Values of bulk modulus and elastic constant C44 were calculated for 9 crystals of space group P4mm that contain carbon using PET-OMat-S in UPET 0.3.1 and are tabulated here.

```
crystal     bulk modulus (GPa)  C44 (GPa)
Nb3Mo3CN5                316.3       33.3
Nb2Cr2CN                 252.4      109.5
MgHfOs2C4                212.2       30.5
Ga2Fe3Co3C               174.8       96.5
Y3Ti3Al2C2                94.9       59.0
MgV2C2                    92.0        3.7
V2CdC2                    89.8        1.4
RbTi2PC                   48.5        4.6
CsLu2AsC                  29.2        5.9
```

The elastic constant C44 mostly increases along with the bulk modulus, with some exceptions. The tendency does not hold for Nb3Mo3CN5 and Ga2Fe3Co3C. Although Nb3Mo3CN5 has a higher bulk modulus (316.3 GPa against 174.8 GPa), its elastic constant C44 is lower (33.3 GPa against 96.5 GPa). The bulk modulus ranges from 29.2 GPa for CsLu2AsC to 316.3 GPa for Nb3Mo3CN5.